The table below lists the band gaps of 11 crystals of space group R-3, calculated with LAK in VASP. Each crystal structure was first relaxed with PBE, and the calculations were then performed on the relaxed structures. Note the mean atomic mass column: it comes straight from the formula rather than from the calculations.

| crystal | mean atomic mass (u) | band gap (eV) |
|---|---|---|
| Li8HfO6 | 22.0 | 6.22 |
| Li2TaNbO6 | 38.4 | 4.49 |
| TlSbO3 | 74.8 | 3.04 |
| Li8PbO6 | 23.9 | 2.95 |
| La2ZnNiO6 | 49.8 | 1.31 |
| Hf8O13 | 77.9 | 0.90 |
| Cr2Te3 | 97.4 | 0.00 |
| Pr2TiAlO6 | 45.3 | 0.00 |
| Sm2TiAlO6 | 47.2 | 0.00 |
| V2Te3 | 96.9 | 0.00 |
| VCrTe3 | 97.1 | 0.00 |

Crystals with a larger band gap tend to have a lower mean atomic mass, although the trend is not perfect. TlSbO3 and Pr2TiAlO6 go against this tendency. The band gap is larger for TlSbO3 (3.04 eV) than for Pr2TiAlO6 (0.00 eV), whereas the mean atomic mass of TlSbO3, 74.8 u, is higher than that of Pr2TiAlO6, 45.3 u. For the 3 crystals that contain lithium, the mean band gap comes to 4.55 eV. For all other crystals it is 0.66 eV.